For 16 crystals of space group Cm, the density, Poisson's ratio and Young's modulus were calculated with SevenNet-0, using SevenNet, and the results are collected in the table. Unlike the other columns, the mean atomic mass needs no calculation. It is fixed by the chemical formula.

```
crystal,density (g/cm³),mean atomic mass (u),Poisson's ratio,Young's modulus (GPa)
MnFeNi,8.809,56.5,0.3349,289.25
YScIn2N4,6.633,52.4,0.2919,195.43
YAl2Ga2InN6,5.059,40.1,0.3188,160.59
Fe2CoNi,8.641,57.3,0.3296,112.80
TaVCdO6,6.194,48.9,0.3260,103.86
TaNb2Al7Co2,6.139,56.1,0.3974,96.75
Gd3GaO6,6.748,63.7,0.2822,83.17
Al3GaSe6,4.531,62.4,0.3148,58.93
Ga3InSb2AsP,5.106,84.2,0.3239,47.62
Ge11C,5.306,67.6,0.3512,46.57
Ga4InSb4P,5.187,91.2,0.3269,44.60
Al2Se2S,3.286,48.8,0.2229,44.53
Ga2Se2S,4.395,65.9,0.2407,36.87
CuAgSi4Sb6,5.018,84.5,0.4110,28.03
Sn4Te3SeS4,5.191,88.7,0.3212,26.92
In2Se2S,4.588,83.9,0.2392,25.34
```

The Young's modulus spans from 25.34 GPa for In2Se2S to 289.25 GPa for MnFeNi. The Young's modulus and the mean atomic mass move mostly in opposite directions: a higher Young's modulus usually goes with a lower mean atomic mass. The Young's modulus of Fe2CoNi is higher than that of Al2Se2S, 112.80 GPa compared with 44.53 GPa, and still its mean atomic mass is higher: 57.3 u for Fe2CoNi, 48.8 u for Al2Se2S. The comparison of Ga4InSb4P with In2Se2S shows yet another exception of the same kind. With 44.60 GPa, Ga4InSb4P has the higher Young's modulus (against 25.34 GPa for In2Se2S), and still its mean atomic mass, 91.2 u, is higher than the 83.9 u obtained for In2Se2S. If only the 4 crystals that contain sulfur are taken, the mean Young's modulus is 33.41 GPa. For the crystals that remain it is 105.63 GPa.